## Crystals of two elements: mean nearest-neighbour distance, longitudinal speed of sound, Debye temperature and Fermi velocity

The table below gives mean nearest-neighbour distance, longitudinal speed of sound, Debye temperature and Fermi velocity for 10 crystals of two elements, all calculated with r2SCAN using VASP.

| crystal | structure | mean nearest-neighbour distance (Å) | longitudinal speed of sound (km/s) | elastic Debye temperature (K) | mean Fermi velocity (×10⁵ m/s) |
|---|---|---|---|---|---|
| LuAu | CsCl type | 3.040 | 3.43 | 214.6 | 7.73 |
| YSn3 | Cu3Au type | 3.319 | 3.55 | 187.1 | 7.65 |
| ScIn3 | Cu3Au type | 3.180 | 3.70 | 219.8 | 6.66 |
| GeSn | P-3m1 | 2.626 | 3.97 | 237.2 | 4.37 |
| LaGa3 | Cu3Au type | 3.145 | 4.10 | 277.9 | 6.37 |
| NbCd3 | Cu3Au type | 3.026 | 4.40 | 295.8 | 4.97 |
| SiGe | rock salt | 2.601 | 5.37 | 347.1 | 14.19 |
| TaC | NiAs type | 2.276 | 6.41 | 539.4 | 5.24 |
| TaAl3 | I4/mmm | 2.711 | 6.55 | 535.6 | 3.38 |
| NbP | NiAs type | 2.547 | 7.22 | 541.9 | 3.72 |

Debye temperature ranges from 187.1 K for YSn3 up to 541.9 K for NbP. I see a general tendency for a higher longitudinal speed of sound to go with a higher Debye temperature. YSn3 does not fit the trend. Compared with LuAu, its longitudinal speed of sound is higher (3.55 km/s against 3.43 km/s), while its Debye temperature is lower (187.1 K against 214.6 K).